For each of 11 crystals that contain copper, the table gives the density of states near the Fermi level and formation energy as calculated with rVV10 in VASP 6.6.1.

```
crystal	DOS within 0.2 eV of the Fermi level (states/eV per atom)	formation energy (eV/atom)
CoCu2Au (F-43m)	1.553	0.220
TiCu2Au (F-43m)	0.882	-0.138
Cu3GeO4 (Cm)	0.716	-0.736
ZrCu (P4/nmm)	0.614	-0.151
CrCuBr4 (P2/m)	0.467	-0.812
Ga2CuS4 (P-3m1)	0.393	-0.593
CdCu2SnO4 (P4mm)	0.311	-0.808
InCu2Au (F-43m)	0.280	0.024
CuGeO2 (P4/nmm)	0.272	-0.902
ZnCuO2 (P4mm)	0.244	-0.877
HfCuGe2O5 (P3m1)	0.244	-1.718
```

As a tendency, a higher formation energy goes with a higher density of states near the Fermi level. For InCu2Au and Cu3GeO4 the order is different: InCu2Au has the higher formation energy (0.024 eV/atom versus −0.736 eV/atom), while its density of states near the Fermi level (0.280 states/eV per atom) is lower than that of Cu3GeO4 (0.716 states/eV per atom). Splitting the table, the 3 crystals that contain gold give a mean density of states near the Fermi level of 0.905 states/eV per atom, and the rest give 0.408 states/eV per atom.